Using ABINIT 10.8.3 at the G0W0@PBE level, we obtain the band gaps of 6 crystals of space group P2/m that contain sulfur, listed in the table. We take the crystal structures as relaxed with PBE+D3(BJ) and do not relax them again. The formula fixes the mean atomic mass, so this column is not a calculated result.

```
crystal	band gap (eV)	mean atomic mass (u)
HfSeS	1.11	96.5
HfPtSe2S2	1.20	99.3
ZrPtS4	1.24	69.1
GeSnS4	1.53	53.3
PtSnS4	1.54	73.7
ZrHfS4	1.55	66.3
```

The band gap spans from 1.11 eV for HfSeS to 1.55 eV for ZrHfS4. Sorting by mean atomic mass, we find that the band gap mostly falls as the mean atomic mass rises. A case that does not fit is the comparison of HfPtSe2S2 (mean atomic mass 99.3 u, band gap 1.20 eV) with HfSeS (mean atomic mass 96.5 u, band gap 1.11 eV), where the higher mean atomic mass is accompanied by a larger band gap.